The table lists the density of states near the Fermi level, work function and surface energy of 16 films with (100) faces, calculated with LDA in VASP 6.6.1.

```json
[
  {"crystal": "MgAl2InSi2(100)", "crystal structure": "Pmn2_1", "film": "6.0 Å", "DOS within 0.2 eV of the Fermi level (states/eV per atom)": 0.253, "work function (eV)": 4.3, "surface energy (J/m²)": 0.84},
  {"crystal": "CrCoAs(100)", "crystal structure": "P4/nmm", "film": "5.3 Å", "DOS within 0.2 eV of the Fermi level (states/eV per atom)": 1.034, "work function (eV)": 4.8, "surface energy (J/m²)": 2.16},
  {"crystal": "NbAs2(100)", "crystal structure": "C2/m", "film": "16.2 Å", "DOS within 0.2 eV of the Fermi level (states/eV per atom)": 0.387, "work function (eV)": 4.9, "surface energy (J/m²)": 1.77},
  {"crystal": "Al2Cu(100)", "crystal structure": "I4/mcm", "film": "8.9 Å", "DOS within 0.2 eV of the Fermi level (states/eV per atom)": 0.407, "work function (eV)": 4.3, "surface energy (J/m²)": 1.60},
  {"crystal": "Hf2Ta3(100)", "crystal structure": "C2/m", "film": "13.8 Å", "DOS within 0.2 eV of the Fermi level (states/eV per atom)": 1.179, "work function (eV)": 3.6, "surface energy (J/m²)": 2.13},
  {"crystal": "Ni5Pd2(100)", "crystal structure": "C2/m", "film": "12.5 Å", "DOS within 0.2 eV of the Fermi level (states/eV per atom)": 1.776, "work function (eV)": 5.2, "surface energy (J/m²)": 2.44},
  {"crystal": "Co3Pd2PtO6(100)", "crystal structure": "C2/m", "film": "19.0 Å", "DOS within 0.2 eV of the Fermi level (states/eV per atom)": 0.362, "work function (eV)": 5.7, "surface energy (J/m²)": 2.46},
  {"crystal": "Li2FeNiO4(100)", "crystal structure": "I-4m2", "film": "3.9 Å", "DOS within 0.2 eV of the Fermi level (states/eV per atom)": 0.463, "work function (eV)": 4.8, "surface energy (J/m²)": 0.87},
  {"crystal": "Ir5Ru(100)", "crystal structure": "C2/m", "film": "8.8 Å", "DOS within 0.2 eV of the Fermi level (states/eV per atom)": 0.845, "work function (eV)": 5.8, "surface energy (J/m²)": 2.83},
  {"crystal": "YIr2Si2(100)", "crystal structure": "I4/mmm", "film": "12.0 Å", "DOS within 0.2 eV of the Fermi level (states/eV per atom)": 0.501, "work function (eV)": 4.6, "surface energy (J/m²)": 2.44},
  {"crystal": "CoAuPb4(100)", "crystal structure": "I422", "film": "10.3 Å", "DOS within 0.2 eV of the Fermi level (states/eV per atom)": 0.752, "work function (eV)": 4.1, "surface energy (J/m²)": 0.47},
  {"crystal": "CuH2(100)", "crystal structure": "rutile", "film": "10.4 Å", "DOS within 0.2 eV of the Fermi level (states/eV per atom)": 0.134, "work function (eV)": 5.3, "surface energy (J/m²)": 0.25},
  {"crystal": "ZrHf3N4(100)", "crystal structure": "Imm2", "film": "7.8 Å", "DOS within 0.2 eV of the Fermi level (states/eV per atom)": 0.563, "work function (eV)": 4.1, "surface energy (J/m²)": 3.11},
  {"crystal": "MgSn(100)", "crystal structure": "Pmmn", "film": "7.1 Å", "DOS within 0.2 eV of the Fermi level (states/eV per atom)": 0.404, "work function (eV)": 4.6, "surface energy (J/m²)": 0.56},
  {"crystal": "AlNi2Bi(100)", "crystal structure": "Pmn2_1", "film": "5.9 Å", "DOS within 0.2 eV of the Fermi level (states/eV per atom)": 0.623, "work function (eV)": 4.7, "surface energy (J/m²)": 1.33},
  {"crystal": "VO2(100)", "crystal structure": "P4_2/mnm", "film": "9.1 Å", "DOS within 0.2 eV of the Fermi level (states/eV per atom)": 0.652, "work function (eV)": 6.0, "surface energy (J/m²)": 1.01}
]
```

The largest work function belongs to VO2(100), the smallest to Hf2Ta3(100). The work function does not follow the surface energy in any clear way here. The work function averages 5.5 eV over the 3 crystals that contain oxygen and 4.6 eV over all others.